Crystals of space group P-3m1 and their band gap and effective electron mass

This table covers 6 crystals of space group P-3m1. Their band gap and effective electron mass were calculated with revPBE using FLEUR. The crystal structures had been relaxed with PBE before these calculations. Being fixed by the formula, the mean atomic mass is listed for reference and was not calculated.

```
crystal,band gap (eV),electron mass (mₑ),mean atomic mass (u)
LaYAl2O6,3.523,0.406,38
ScInCu2O4,0.658,0.492,44
AlInCu2O4,0.628,0.528,42
LuYAl2O6,3.582,0.389,41
GaInCu2O4,0.340,0.455,47
NaAu3Se2,0.929,0.240,129
```

Between GaInCu2O4, at 0.340 eV, and LuYAl2O6, at 3.582 eV, lie all other band gaps of the table. In most cases, a crystal whose effective electron mass is larger has a smaller band gap.

Against the trend, LaYAl2O6 combines a larger effective electron mass than NaAu3Se2 (0.406 mₑ versus 0.240 mₑ) with a larger band gap (3.523 eV versus 0.929 eV). Among the 3 crystals that contain indium, the band gap averages 0.542 eV. The remaining crystals average 2.678 eV.